**Calculated longitudinal speed of sound, lattice parameter a and elastic constant C44 of crystals with the antifluorite structure**

This table gives calculated longitudinal speed of sound, lattice parameter a and elastic constant C44 for 15 crystals with the antifluorite structure. The calculations used PET-OMAD-S and were run in UPET.

| crystal | longitudinal speed of sound (km/s) | a (Å) | C44 (GPa) |
|---|---|---|---|
| In2Pd | 3.54 | 6.3594 | 20.4 |
| K2O | 4.38 | 6.3323 | 7.7 |
| Be2B | 12.52 | 4.5578 | 161.6 |
| Li2Se | 4.73 | 5.9473 | 25.0 |
| Al2Au | 4.41 | 6.0047 | 48.3 |
| Be2C | 13.95 | 4.3148 | 188.7 |
| Li2S | 6.85 | 5.6521 | 31.5 |
| Ga2Pt | 3.87 | 5.9193 | 37.3 |
| In2Cd | 2.52 | 6.8295 | 5.0 |
| Ca2Ge | 4.49 | 7.1121 | 14.5 |
| K2Se | 3.34 | 7.6123 | 7.2 |
| Al2Pd | 5.90 | 5.8897 | 50.9 |
| Li2Te | 3.70 | 6.4475 | 17.9 |
| K2Pt | 2.56 | 7.4802 | 12.5 |
| K2Te | 2.90 | 8.0926 | 6.4 |

By lattice parameter a, K2Te comes out on top with 8.0926 Å and Be2C at the bottom with 4.3148 Å. Crystals with a higher elastic constant C44 tend to have a smaller lattice parameter a. Al2Au and Li2S run the other way. The elastic constant C44 of Al2Au, at 48.3 GPa, is higher than the 31.5 GPa of Li2S, yet the lattice parameter a of Al2Au is larger, at 6.0047 Å against 5.6521 Å. The mean lattice parameter a is 7.3793 Å among the 4 crystals that contain potassium and 5.9122 Å among the others.